## Calculated Young's modulus and isotopically pure lattice thermal conductivity at 300 K for crystals of three elements

Here you find calculated Young's modulus and isotopically pure lattice thermal conductivity at 300 K for 19 crystals of three elements. The method is PET-MAD-S 1.6+D3(BJ), and the program is UPET.

```
crystal    structure  Young's modulus (GPa)  lattice thermal conductivity at 300 K, single isotopes (W/(m K))
AlInO3           R32                 259.84                                                                10
TiSiC2           R3m                 256.80                                                               179
GePbC2         P-4m2                 209.84                                                                99
ScInO3           R32                 203.62                                                                12
GaAlP2          P3m1                 123.78                                                                60
Al6As5P         P3m1                 104.41                                                                61
AlGa2Sb3       I-4m2                  69.71                                                                38
In6As5P         P3m1                  69.36                                                                21
In4SbAs3       P-43m                  59.14                                                                13
MgZnSe2         P3m1                  56.71                                                                17
Na8SeS3        Pm-3m                  46.44                                                                 5
Na4SeS          Pmmn                  44.33                                                                 4
Zn2Cd3Te5        R3m                  43.71                                                                 4
Mg3Te2S        I-4m2                  43.02                                                                11
Na8Se3S        Pm-3m                  42.21                                                                 4
Mg3Te2Se       I-4m2                  39.66                                                                12
AsTeI           P3m1                  35.78                                                                 4
InAsS4           I-4                  31.35                                                                 3
Cd3Hg2Te5        R3m                  27.69                                                                 1
```

TiSiC2 has the highest isotopically pure lattice thermal conductivity at 300 K in the table, with 179 W/(m K). Cd3Hg2Te5 has the lowest isotopically pure lattice thermal conductivity at 300 K, with 1 W/(m K). Compare the isotopically pure lattice thermal conductivity at 300 K and Young's modulus columns. Mostly, where the isotopically pure lattice thermal conductivity at 300 K is higher, the Young's modulus is higher too. Take AlGa2Sb3 and AlInO3. The isotopically pure lattice thermal conductivity at 300 K of AlGa2Sb3 is higher (38 W/(m K) vs. 10 W/(m K)), but its Young's modulus is lower (69.71 GPa vs. 259.84 GPa). This goes against the trend.